# The lattice parameter c and volume per atom of crystals of space group P2/m that contain antimony

This table holds calculated values, not measured ones: the lattice parameter c and volume per atom of 6 crystals of space group P2/m that contain antimony, obtained with r2SCAN in the unnamed code.

```
crystal        c (Å)  volume per atom (Å³)
BaSrCd4Sb4    8.2785                  31.8
BaCaCd4Sb4    8.2052                  30.9
BaMgCd4Sb4    8.0789                  29.9
Li2YSbTe4     7.5628                  28.9
Li2YSbTe2Se2  7.3102                  26.4
Li2YSbSe4     7.0644                  23.3
```

The order by volume per atom and the order by lattice parameter c are identical here. If I take the 3 crystals that contain cadmium, their lattice parameters c average 8.1875 Å. For the rest of the table the average is 7.3125 Å.